**A table of substitution energy and change in volume per atom for point defects in crystals that contain hafnium**

Here are the substitution energy and change in volume per atom I calculated for 16 point defects in crystals that contain hafnium, using PET-OMat-S as implemented in UPET.

```
crystal,crystal structure,defect,substitution energy (eV),change in volume (%)
HfO2,P2_1/c,"Si-doped, cell of 24 atoms",4.3,-2.1
Hf2SiC,Pmn2_1,"Sb-doped, cell of 32 atoms",0.1,2.1
HfSi5N8,Pm,"Bi-doped, cell of 42 atoms",7.0,3.6
ZrHfO4,Cmmm,"Y-doped, cell of 24 atoms",2.3,2.5
HfNi5,F-43m,"Pd-doped, cell of 24 atoms",-0.6,1.2
HfCo2,cubic Laves,"Pt-doped, cell of 24 atoms",-0.8,2.0
Ba3Zr2HfO9,P4/mmm,"Sr-doped, cell of 30 atoms",0.1,-1.0
Hf2S,Cmcm,"Br-doped, −0.75% biaxial strain in the (11-20) plane, cell of 24 atoms",2.5,0.5
HfTiH4,R-3m,"Fe-doped, cell of 24 atoms",2.0,-2.7
HfN,rock salt,"Nb-doped, cell of 54 atoms",1.4,-0.1
Zr3HfO8,P-4m2,"Nb-doped, cell of 48 atoms",2.8,-0.5
HfTiN,Cmmm,"Na-doped, cell of 24 atoms",3.4,0.6
Zr3HfC3N,R3m,"Na-doped, cell of 32 atoms",4.9,0.5
Hf2Cu,I4/mmm,"Ti-doped, cell of 27 atoms",0.2,-0.9
Zr2HfN3,P-3m1,"Ti-doped, cell of 24 atoms",0.3,-1.2
ZrHf3Ti2N6,C2/m,"Ru-doped, cell of 24 atoms",4.4,0.1
```

The substitution energy ranges from -0.8 eV for Pt-doped HfCo2 up to 7.0 eV for Bi-doped HfSi5N8. As far as this table goes, the substitution energy shows no clear dependence on the change in volume per atom. If you separate out the 6 crystals that contain nitrogen, their mean substitution energy is 3.6 eV, against 1.3 eV for the remaining ones.